### Silicon-doped crystals: substitution energy and distance to the site's neighbours

The table holds calculated substitution energy and distance to the site's neighbours for 9 silicon-doped crystals. The method was rev-vdW-DF2, and the program was VASP 6.6.1.

```
crystal	crystal structure	defect	substitution energy (eV)	mean distance to neighbours (Å)
Sb2S3	Pnma	Si-doped, cell of 40 atoms	3.0	2.695
BP	P6_3/mmc	Si-doped, cell of 36 atoms	1.7	1.922
BiI	C2/m	Si-doped, cell of 24 atoms	1.4	2.745
SbSI	Pnma	Si-doped, cell of 24 atoms	0.8	2.237
BiSb3Se6	R3m	Si-doped, cell of 30 atoms	0.7	2.736
Sb4Te3Se3	P-1	Si-doped, cell of 30 atoms	0.7	2.856
GaGe2SbTe5	P3m1	Si-doped, cell of 36 atoms	0.6	2.953
GeSb2Te2S2	R3m	Si-doped, cell of 28 atoms	0.2	2.701
SnO	P4/nmm	Si-doped, cell of 32 atoms	0.2	1.906
```

The distance to the site's neighbours ranges from 1.906 Å for Si-doped SnO to 2.953 Å for Si-doped GaGe2SbTe5. Compare the substitution energy with the distance to the site's neighbours. No clear pattern appears. 6 crystals in the table contain antimony. Their mean distance to the site's neighbours is 2.696 Å. The other crystals have a mean distance to the site's neighbours of 2.191 Å. We treat neutral defects only. Atoms are exchanged with the pure elements, and the energies are given on that basis.